# Data for crystals of two elements: degree of spin polarisation near the Fermi level, maximum atomic spin moment and density of states near the Fermi level

Below are 10 crystals of two elements with their degree of spin polarisation near the Fermi level, maximum atomic spin moment and density of states near the Fermi level. All values are calculated, with PBEsol in FLEUR MaX-R8.1.

```
crystal,structure,degree of spin polarisation (%),max. spin moment of an atom (μB),DOS within 0.2 eV of the Fermi level (states/eV per atom)
CoW,CsCl type,39.6,1.3,1.8
CoCl3,ReO3 type,78.9,1.7,1.5
NbCo,WC type,10.7,0.7,1.3
Ru3Sn2,R-3m,5.1,0.3,1.2
Mn3Co5,Im-3m,2.6,2.7,1.2
CoPd,Pmma,75.3,1.9,1.1
Co3Cu,P-3m1,55.8,1.6,0.8
Fe3Pd2,I4/mmm,27.7,2.8,0.8
CrSb2,Pnnm,93.2,2.0,0.6
GdP,rock salt,37.2,7.0,0.1
```

In this table the highest density of states near the Fermi level belongs to CoW, with 1.8 states/eV per atom, and the lowest density of states near the Fermi level to GdP, with 0.1 states/eV per atom. I find that a larger maximum atomic spin moment usually goes with a lower density of states near the Fermi level here. I note Mn3Co5 and Co3Cu as one departure from the rule. The maximum atomic spin moment of Mn3Co5 (2.7 μB) is larger than that of Co3Cu (1.6 μB), and still its density of states near the Fermi level, 1.2 states/eV per atom, is higher than 0.8 states/eV per atom. The same break occurs between CoCl3 and Ru3Sn2, too. In my data CoCl3 has a maximum atomic spin moment of 1.7 μB and Ru3Sn2 one of 0.3 μB, so the maximum atomic spin moment of CoCl3 is larger. Even so, the density of states near the Fermi level of CoCl3 comes out at 1.5 states/eV per atom, which is higher than the 1.2 states/eV per atom of Ru3Sn2. A mean density of states near the Fermi level of 1.3 states/eV per atom is found for the 6 crystals that contain cobalt, against 0.7 states/eV per atom for the remaining ones.